Table of minimum optical phonon frequency, bulk modulus and maximum zone-centre phonon frequency without LO shift for crystals of three elements

This table covers 8 crystals of three elements. For each crystal it gives the minimum optical phonon frequency, bulk modulus and maximum zone-centre phonon frequency without LO shift. The values come from calculations with PET-OMat-S, run in UPET 0.3.1.

```
crystal    structure  min. optical phonon at Γ (cm⁻¹)  bulk modulus (GPa)  max. phonon at Γ, no LO shift (cm⁻¹)
Li2InNi        F-43m                              154                56.8                                 402.8
Zn4Al5Au          Cm                               50                68.5                                 293.4
Zn3Ga2Pt3         Pm                               46               122.4                                 211.1
Ni2AuSn         Cmcm                               54               143.8                                 222.4
ZrCoSi2       Pmn2_1                              124               156.6                                 418.9
Co2Pt4Ge3       Amm2                               50               176.7                                 259.4
Ni4Pd3Si          Pm                               85               178.0                                 333.2
ScGaN2        P4/mmm                               93               190.9                                 536.8
```

In most cases, the crystal with the higher minimum optical phonon frequency also has the higher maximum zone-centre phonon frequency without LO shift. Li2InNi and ScGaN2 go against this tendency. The minimum optical phonon frequency of Li2InNi is higher, at 154 cm⁻¹ against 93 cm⁻¹. Yet its maximum zone-centre phonon frequency without LO shift is lower, at 402.8 cm⁻¹ against 536.8 cm⁻¹. Among these crystals, the maximum zone-centre phonon frequency without LO shift is highest for ScGaN2 (536.8 cm⁻¹). It is lowest for Zn3Ga2Pt3 (211.1 cm⁻¹).